# Crystals that contain cadmium compared by density and mean nearest-neighbour distance

We calculated the density and mean nearest-neighbour distance of 15 crystals that contain cadmium with LDA in SIESTA 5.4.2, and the results are listed below. Keep in mind that the mean atomic mass column is taken from the formula, not from the calculations. These results do not show whether each crystal can be made. Some of them exist only on paper so far.

```
crystal,structure,density (g/cm³),mean atomic mass (u),mean nearest-neighbour distance (Å)
Cd2SiGeO6,R3,6.6,42.2,1.89
Cd2TeS,P3m1,5.6,96.1,2.57
MgZnCd2O4,P3m1,5.9,47.3,2.02
CdAg,CsCl type,10.5,110.1,2.83
MgIn4CdS8,F-43m,4.5,60.9,2.52
CdSiO3,R-3,6.2,37.7,1.86
CdCu2O4,I4_1/amd,6.3,43.4,1.89
CdHgSeS,R3m,6.7,106.0,2.54
CdHg3O4,Pm-3m,12.1,97.3,2.37
Cd4Sn2Te3Se3,P3m1,5.6,108.9,2.71
MgCd2NiO4,P3m1,5.9,46.5,2.00
CdHgSeS,Pmm2,6.7,106.0,2.55
CdZnS2,P-6m2,4.8,60.5,2.42
CaCdCu2Sn4O8,I4mm,6.5,55.2,2.10
CdTiO3,Pmc2_1,6.5,41.7,1.99
```

Of all the crystals in the table, CdAg has the largest mean nearest-neighbour distance at 2.83 Å, while CdSiO3 has the smallest mean nearest-neighbour distance at 1.86 Å. On the whole, crystals with a larger mean nearest-neighbour distance also have a higher mean atomic mass, though not every pair follows this. Cd2TeS goes against this: its mean nearest-neighbour distance is larger than that of CdHgSeS (R3m) (2.57 Å against 2.54 Å), yet its mean atomic mass is lower (96.1 u against 106.0 u).